The mean nearest-neighbour distance and band gap of 13 films with (100) faces that contain oxygen were calculated with PBEsol in VASP and are gathered in the table that follows.

```
crystal         crystal structure                    film  mean nearest-neighbour distance (Å)  band gap (eV)
SiO2(100)                  rutile                  12.6 Å                               1.7471          4.665
ZrTiO4(100)                  Pmma                   3.9 Å                               1.8962          2.872
Hf2N2O(100)                  C2/m                  17.7 Å                               2.0854          1.905
Hf2SO3(100)                     –  10 Å, S at the surface                               2.0898          1.479
SnO2(100)                       –  12 Å, O at the surface                               2.0446          1.471
Ca4P2O(100)                I4/mmm                   4.5 Å                               2.5185          1.127
RbO(100)                     Immm                   8.3 Å                               2.1054          0.985
Mg3ZnSnO5(100)                  –  9 Å, Sn at the surface                               2.0198          0.754
Ir5S2O8(100)                    –  11 Å, S at the surface                               1.9935          0.000
Ru5S2O8(100)                    –  11 Å, S at the surface                               1.9610          0.000
TaWO4(100)                   Cmmm                  10.5 Å                               1.9695          0.000
Ti2O3(100)                   Pnma                  11.7 Å                               1.9811          0.000
NbO2(100)                    C2/m                  12.2 Å                               1.9128          0.000
```

Across these crystals, knowing the mean nearest-neighbour distance says little about the band gap. With a mean nearest-neighbour distance of 1.8962 Å for ZrTiO4(100) and 1.9128 Å for NbO2(100), the two are close in this respect, whereas the band gap is 2.872 eV for ZrTiO4(100) and 0.000 eV for NbO2(100).